Maximum atomic spin moments of crystals of three elements

The maximum atomic spin moments of 8 crystals of three elements follow. They were calculated with the unnamed plane-wave code, using r2SCAN. The geometries come from an earlier relaxation with PBEsol. The mean atomic mass is taken directly from the formula.

\begin{tabular}{lrrr}
\hline
crystal & structure & max. spin moment of an atom (μB) & mean atomic mass (u) \\
\hline
Sr3Fe2O5 & Immm & 2.90 & 45.45 \\
Co2Ni2Ag & R-3m & 2.00 & 68.62 \\
In3Co4Au & P-6m2 & 2.11 & 97.15 \\
CoRu2Sn & Heusler & 2.41 & 94.95 \\
YMnSi & P4/nmm & 2.33 & 57.31 \\
Fe4Se3F5 & Cmcm & 3.55 & 46.27 \\
MnZnO3 & R32 & 2.42 & 33.66 \\
LuCrO3 & Pnma & 2.38 & 54.99 \\
\hline
\end{tabular}

Fe4Se3F5 has the largest maximum atomic spin moment in the table, 3.55 μB. Co2Ni2Ag has the smallest maximum atomic spin moment, 2.00 μB. As a rule, the maximum atomic spin moment is smaller where the mean atomic mass is higher. The rule is not strict.

Compare CoRu2Sn and YMnSi. The mean atomic mass of CoRu2Sn is higher: 94.95 u against 57.31 u. But its maximum atomic spin moment is larger: 2.41 μB against 2.33 μB. The tendency also fails for Fe4Se3F5 compared with MnZnO3. Fe4Se3F5 has the higher mean atomic mass (46.27 u against 33.66 u). Its maximum atomic spin moment is nevertheless larger (3.55 μB against 2.42 μB).